The following values are calculated, not measured: mean nearest-neighbour distance, formation energy and density for 7 crystals that contain tungsten, obtained with PBE in VASP. The mean atomic mass requires no calculation beyond the formula itself.

```
crystal	structure	mean nearest-neighbour distance (Å)	mean atomic mass (u)	formation energy (eV/atom)	density (g/cm³)
TaWSi2C4	P3m1	1.9550	58.6	0.11	8.1
ReW6Mo	P-4m2	2.6039	173.2	0.10	17.7
HfVWC2	R3m	2.1371	87.5	-0.45	12.0
HfWCN	R3m	2.2049	97.1	-0.70	14.4
HfWN	Cm	2.1311	125.4	-0.78	15.3
WSi2PbO8	Pm	1.8400	47.9	-2.01	6.8
KW3O9	P6mm	2.0307	56.5	-2.21	6.6
```

The density ranges from 6.6 g/cm³ for KW3O9 to 17.7 g/cm³ for ReW6Mo. As a rule, though not without exceptions, a higher mean atomic mass goes together with a higher density in this table. One departure from the trend: KW3O9 has a higher mean atomic mass than WSi2PbO8 (56.5 u versus 47.9 u), while its density is lower (6.6 g/cm³ versus 6.8 g/cm³). The density of KW3O9 is lower than that of WSi2PbO8 despite its heavier atoms, because those atoms take up more room: a volume per atom of 14.3 Å³ against 11.7 Å³. Density is the mean atomic mass divided by the volume per atom, and here the difference in volume outweighs the difference in mass.